Calculated gap between filled and empty levels and maximum atomic spin moment of point defects in crystals that contain boron

This table holds calculated gap between filled and empty levels and maximum atomic spin moment for 11 point defects in crystals that contain boron. The method was PBEsol, and the program was GPAW.

```
crystal,crystal structure,defect,gap between filled and empty levels (eV),max. spin moment of an atom (μB)
NaBF4,Cmcm,"F vacancy (site 1 of 2), cell of 35 atoms",1.67,0.130
Al5BN6,R3,"Fe-doped, cell of 48 atoms",0.96,3.571
FeBO3,R-3c,"In-doped, cell of 40 atoms",0.68,3.881
AlBN2,P3m1,"N vacancy (next to 1 B), cell of 35 atoms",0.49,0.103
BSb,–,"Si-doped, sheet, cell of 32 atoms",0.08,0.107
AlB3N4,Amm2,"B vacancy (site 1 of 2), cell of 47 atoms",0.05,0.249
SrAl2B2O7,R32,"Al vacancy, cell of 35 atoms",0.03,0.630
Sr2BBrN2,R-3m,"N vacancy, cell of 23 atoms",0.00,0.041
BP,wurtzite,"P vacancy, cell of 47 atoms",0.00,0.102
B2PN,Cm,"P vacancy (site 2 of 3), cell of 35 atoms",0.00,0.114
Ga5BAs6,P3m1,"Li interstitial, cell of 49 atoms",0.00,0.041
```

A larger gap between filled and empty levels usually goes with a larger maximum atomic spin moment in this table. Compare the N vacancy in AlBN2 and the Al vacancy in SrAl2B2O7. The N vacancy in AlBN2 has the larger gap between filled and empty levels, 0.49 eV against 0.03 eV. Its maximum atomic spin moment, 0.103 μB, is still smaller than the 0.630 μB of the Al vacancy in SrAl2B2O7.